The table below lists the quasiparticle mass enhancement, maximum instantaneous d-shell moment, Sommerfeld coefficient and maximum lasting d-shell moment of 14 crystals of space group Cmmm, calculated with PBEsol+DMFT in w2dynamics. The structures used here come from an earlier relaxation with r2SCAN, a different method. The calculations assume a paramagnet at 600 K. Calculations like these do not tell us whether all of these crystals can be made. Some of them exist only on paper.

```
crystal      mass enhancement  max. instantaneous moment of a d shell (μB)  Sommerfeld coefficient γ (mJ/(K²·mol of atoms))  max. lasting moment of a d shell (μB)
Ba3Ni                    1.01                                          0.8                                             2.12                                  0.019
Al3PtRu2                 1.09                                          1.4                                             0.53                                  0.041
NbAl                     1.10                                          1.7                                             1.17                                  0.057
TaRu                     1.07                                          1.5                                             2.22                                  0.069
HfTi2N                   1.12                                          1.6                                             0.96                                  0.077
NbWSi2Ge2                1.04                                          1.7                                             0.64                                  0.091
Ti2SiGe                  1.15                                          1.6                                             1.58                                  0.108
HfMo2N                   1.10                                          1.8                                             2.19                                  0.108
Hf2NbN                   1.06                                          1.7                                             1.26                                  0.119
GaMoO4                   1.21                                          1.6                                             1.12                                  0.219
SrCu3O4                  3.43                                          0.9                                             3.18                                  0.472
Sr3Ca3V4O14              1.69                                          1.6                                             1.30                                  0.562
Ba3Co                    1.72                                          1.3                                             4.45                                  0.585
Sr4WMoO8                 2.71                                          2.3                                             3.15                                  1.746
```

SrCu3O4 has the largest quasiparticle mass enhancement, 3.43, and Ba3Ni the smallest, 1.01. Compare the quasiparticle mass enhancement and maximum lasting d-shell moment columns: a larger quasiparticle mass enhancement tends to go with a larger maximum lasting d-shell moment. One pair that goes against it is HfTi2N (quasiparticle mass enhancement 1.12, maximum lasting d-shell moment 0.077 μB) and Hf2NbN (quasiparticle mass enhancement 1.06, maximum lasting d-shell moment 0.119 μB). HfTi2N has the larger quasiparticle mass enhancement, yet its maximum lasting d-shell moment is smaller. Al3PtRu2 and NbWSi2Ge2 also break the trend. Of the two, Al3PtRu2 has the larger quasiparticle mass enhancement, 1.09 compared with 1.04, yet its maximum lasting d-shell moment, 0.041 μB, is smaller than that of NbWSi2Ge2, 0.091 μB. Averaged over the 3 crystals that contain strontium, the quasiparticle mass enhancement is 2.61. The remaining crystals average 1.15.